**Crystals that contain iodine: Debye temperature, mean nearest-neighbour distance and elastic constant C12**

For 19 crystals that contain iodine the calculated Debye temperature, mean nearest-neighbour distance and elastic constant C12 are given below. The calculations used PBE and were run in Quantum ESPRESSO 7.5. Unlike the other columns, the mean atomic mass is taken from the formula rather than calculated.

```
crystal,structure,elastic Debye temperature (K),mean atomic mass (u),mean nearest-neighbour distance (Å),C12 (GPa)
CsPbI3,cubic perovskite,106.88,144.2,3.4643,4.7
LiI,rock salt,191.39,66.9,3.0100,13.1
KI,rock salt,128.71,83.0,3.5788,3.9
LiI,wurtzite,130.70,66.9,2.7886,11.8
NaLaBiI,P4/mmm,171.70,124.4,3.2913,34.5
NaI,rock salt,154.86,74.9,3.2669,7.9
NaLaAsI,P4/mmm,224.86,90.9,3.0859,40.4
Li4PbSe2I2,P4/mmm,178.43,71.9,2.6999,18.3
CuI,zinc blende,179.33,95.2,2.6300,32.1
NaLaPI,P4/mmm,245.89,79.9,3.0242,43.4
K2ReI6,Fm-3m,89.17,114.0,3.0397,7.5
SrI2,fluorite,120.00,113.8,3.4913,8.9
NaLaSbI,P4/mmm,197.00,102.6,3.2425,36.4
CsRbSnI6,F-43m,82.83,122.1,3.2019,6.1
Ca3PI3,Pm-3m,235.37,76.0,3.0992,11.3
Rb2WI6,Fm-3m,86.69,124.0,3.0527,7.5
Cs2Rb2PI,R-3m,92.95,99.1,3.5563,7.1
BaI2,fluorite,112.37,130.4,3.6174,10.5
CsTlI2,P-3m1,86.92,147.8,3.6817,8.5
```

In most pairs of crystals, the one with the higher Debye temperature also has the higher elastic constant C12. KI and CsTlI2 go against this tendency. KI has the higher Debye temperature (128.71 K against 86.92 K), yet its elastic constant C12 is lower (3.9 GPa against 8.5 GPa).

The 4 crystals that contain lanthanum have a mean elastic constant C12 of 38.7 GPa, the others one of 10.6 GPa. Down the group the elastic constant C12 decreases step by step: LiI (rock salt) 13.1 GPa, NaI 7.9 GPa, KI 3.9 GPa.